## Crystals that contain cobalt, density and volume per atom

For 8 crystals that contain cobalt I computed the density and volume per atom using PET-OMAD-S as implemented in UPET 0.3.1. The values are collected below. The mean atomic mass is determined by the formula and is not a computed result.

| crystal | density (g/cm³) | mean atomic mass (u) | volume per atom (Å³) |
|---|---|---|---|
| Co3NiSi4 (R3) | 6.78 | 43.5 | 10.65 |
| MgCo6P4 (P-6m2) | 6.88 | 45.6 | 11.01 |
| HfCo6Ge6 (P6/mmm) | 9.75 | 74.5 | 12.68 |
| CoPdSi2 (P2_1/m) | 7.10 | 55.4 | 12.94 |
| Hf4Co7Ge6 (Im-3m) | 11.17 | 91.9 | 13.66 |
| Co3Ni3Sn4TeS3 (Cm) | 7.78 | 75.1 | 16.03 |
| CoSb (NiAs type) | 9.23 | 90.3 | 16.26 |
| Hf6CoBi2 (P-62m) | 13.74 | 172.0 | 20.79 |

Crystals with a higher mean atomic mass mostly have a larger volume per atom as well, though not without exceptions. Compare HfCo6Ge6 with CoPdSi2: the first has the higher mean atomic mass (74.5 u against 55.4 u) and still the smaller volume per atom (12.68 Å³ against 12.94 Å³). In this set the volume per atom is smallest for Co3NiSi4 (10.65 Å³) and largest for Hf6CoBi2 (20.79 Å³).